## Minimum optical phonon frequency and refractive index in crystals of space group R-3c, calculated values

Values of minimum optical phonon frequency and refractive index for 10 crystals of space group R-3c. They were calculated in VASP 6.6.1 with PBEsol.

| crystal | min. optical phonon at Γ (cm⁻¹) | long-wavelength refractive index |
|---|---|---|
| ScAlO3 | -203.7 | 2.1 |
| LaYO3 | -131.9 | 2.2 |
| BaCO3 | -66.7 | 1.7 |
| SrSnO3 | -32.6 | 2.1 |
| LuBSe3 | 11.2 | 2.7 |
| KBe2BO3F2 | 53.2 | 1.5 |
| MgSiO3 | 76.3 | 1.8 |
| LiPO3 | 128.1 | 1.7 |
| ZnCO3 | 150.5 | 1.9 |
| AlH3 | 287.2 | 2.2 |

In this table, minimum optical phonon frequency and refractive index show no clear relation. Imaginary phonon frequencies are listed here as negative numbers. Any such entry shows that the structure is unstable in this form.